Calculations with PW91 in SIESTA 5.4.2 give the surface energy and minimum direct gap listed below for 11 films with (11-20) faces.

| crystal | crystal structure | film | surface energy (J/m²) | minimum direct gap (eV) |
|---|---|---|---|---|
| CuCl(11-20) | wurtzite | 5.7 Å | 0.0 | 2.2 |
| CdHgTeSe(11-20) | R3m | 4.6 Å | 0.2 | 1.8 |
| ZnCdTe2(11-20) | R3m | 6.8 Å | 0.3 | 1.7 |
| MgTe(11-20) | wurtzite | 11.4 Å | 0.3 | 2.7 |
| Cd2SeS(11-20) | R-3m | 4.0 Å | 0.4 | 1.2 |
| In2PN(11-20) | P3m1 | 7.8 Å | 0.4 | 0.7 |
| SiGe2Pb3(11-20) | P3m1 | 4.5 Å | 0.5 | 0.6 |
| MgSe(11-20) | wurtzite | 6.3 Å | 0.5 | 2.8 |
| Al2PN(11-20) | R3m | 3.4 Å | 0.5 | 2.8 |
| SiPbC2(11-20) | P3m1 | 5.1 Å | 0.8 | 0.4 |
| MgZnO2(11-20) | P3m1 | 8.2 Å | 1.3 | 2.2 |

Knowing the surface energy of a crystal in this table gives no clear indication of its minimum direct gap. Separating the 3 crystals that contain magnesium from the rest gives a mean surface energy of 0.7 J/m² for the former and 0.4 J/m² for the latter.